# Crystals that contain thallium: calculated volume per atom, band gap and formation energy

Table 1 gives calculated values of volume per atom, band gap and formation energy for 9 crystals that contain thallium. The calculations used r2SCAN+D3(BJ) and were run in VASP 6.6.1. Unlike the other columns, the mean atomic mass comes from the formula alone. Whether every crystal listed here can be synthesised is not settled by such calculations. Some are known only from theory.

```
crystal	mean atomic mass (u)	volume per atom (Å³)	band gap (eV)	formation energy (eV/atom)
BaSrTl4O4 (P2/m)	111	21.524	1.712	-1.624
AlGa2Tl3Se3S3 (Cm)	93	25.637	0.552	-0.495
GaTlS2 (P3m1)	85	24.077	0.775	-0.489
GaTlS2 (P-6m2)	85	24.424	0.725	-0.489
Ga3Tl3TeSe5 (Cm)	112	28.637	0.494	-0.432
Ga2Tl2TeSe3 (P3m1)	114	28.953	0.000	-0.359
GaTlTeSe (P6_3mc)	120	30.391	0.000	-0.289
TaTlSe4 (P-6m2)	117	24.193	0.000	-0.285
NbTlTe2Se2 (P-6m2)	118	25.726	0.000	-0.151
```

Crystals that contain selenium number 6 in this table. Their mean band gap is 0.174 eV, compared with 1.071 eV for the others. The data show a tendency for the formation energy and the band gap to move in opposite directions. A crystal with a higher formation energy mostly has a smaller band gap. A counterexample is found in GaTlS2 (P3m1) and AlGa2Tl3Se3S3. With -0.489 eV/atom against -0.495 eV/atom, GaTlS2 (P3m1) has the higher formation energy. With 0.775 eV against 0.552 eV, its band gap is still larger than that of AlGa2Tl3Se3S3.